For 8 point defects in crystals that contain aluminium, the maximum shift of a host atom, outward shift of the neighbours and maximum gap near the Fermi level were obtained from r2SCAN calculations carried out with VASP, and the results are collected in the following table.

```
crystal     crystal structure                                               defect  max. shift of a host atom (Å)  mean outward shift of neighbours (Å)  max. gap near the Fermi level (eV)
Al5GaAs6                   Cm    Ga-on-Al antisite (site 2 of 5), cell of 36 atoms                          0.005                                   0.0                                1.73
ScAlInN3                 P3m1  N vacancy (next to 3 In and 3 Sc), cell of 23 atoms                          0.055                                   0.0                                1.61
AlIn5As2P4               P3m1    P-on-As antisite (next to 4 In), cell of 36 atoms                          0.068                                  -0.1                                1.04
ScAl2GaO6                  R3                  Sc-on-Ga antisite, cell of 40 atoms                          0.094                                   0.1                                5.41
AlIn4As4P                  Cm    Al-on-In antisite (site 4 of 4), cell of 30 atoms                          0.149                                  -0.1                                0.71
AlGa2Sb3                 P3m1           Ga vacancy (site 1 of 2), cell of 23 atoms                          0.262                                  -0.2                                0.48
Al3SbAs2                I-4m2                         As vacancy, cell of 53 atoms                          0.277                                  -0.2                                0.48
Al3In2As5                 R3m           As vacancy (site 4 of 5), cell of 29 atoms                          0.485                                  -0.3                                0.75
```

- The maximum shift of a host atom is largest for the As vacancy in Al3In2As5, with 0.485 Å, and smallest for the Ga-on-Al antisite in Al5GaAs6, with 0.005 Å.
- As a rule, those crystals whose maximum shift of a host atom is larger have an outward shift of the neighbours that is smaller.
- Not every pair follows the trend. The Sc-on-Ga antisite in ScAl2GaO6, whose maximum shift of a host atom is larger than that of the Ga-on-Al antisite in Al5GaAs6 (0.094 Å versus 0.005 Å), has an outward shift of the neighbours of 0.1 Å, which is larger than the 0.0 Å found for the Ga-on-Al antisite in Al5GaAs6.